**Crystals that contain rhodium: volume per atom, net spin moment per atom and formation energy**

For this report I calculated the volume per atom, net spin moment per atom and formation energy of 12 crystals that contain rhodium, using PBE+U in VASP, and the results are gathered in the table below. The mean atomic mass in the table is not a calculated result, as it follows directly from the chemical formula.

```
crystal                mean atomic mass (u)  volume per atom (Å³)  net moment per atom (μB)  formation energy (eV/atom)
Gd4Rh7Sb6 (Im-3m)                       122                 20.29                       0.0                       −0.84
NiRhF5 (Cmcm)                            37                 13.41                       0.0                       −1.94
NaCrRhO4 (Imma)                          35                 12.02                       0.0                       −1.80
EuRhAs2 (Pnma)                          101                 21.84                       0.0                       −0.81
EuRh2SiP (I4/mmm)                        83                 17.44                       0.0                       −0.82
Sr6Co2Rh3O15 (R32)                       46                 13.53                       0.1                       −2.21
VRhO3 (R3c)                              40                 10.75                       0.4                       −1.84
EuCoRh8Si2 (I4_1/amd)                    91                 15.22                       0.4                       −0.34
Eu2Rh5B4 (Fmmm)                          78                 14.32                       1.3                       −0.58
Mn7AgRh2O12 (C2)                         40                 11.98                       1.5                       −1.62
EuTlRh (Pnma)                           153                 24.43                       2.4                       −0.33
EuInRh (Pnma)                           123                 23.70                       2.4                       −0.50
```

The data suggest that the volume per atom tends to increase with the mean atomic mass, even if not every crystal follows this. One exception concerns VRhO3 and NaCrRhO4. The mean atomic mass is higher for VRhO3 (40 u) than for NaCrRhO4 (35 u), while the volume per atom of VRhO3, at 10.75 Å³, is smaller than that of NaCrRhO4, at 12.02 Å³. For the 4 crystals that contain oxygen, the average volume per atom comes to 12.07 Å³, against 18.83 Å³ for the remaining crystals.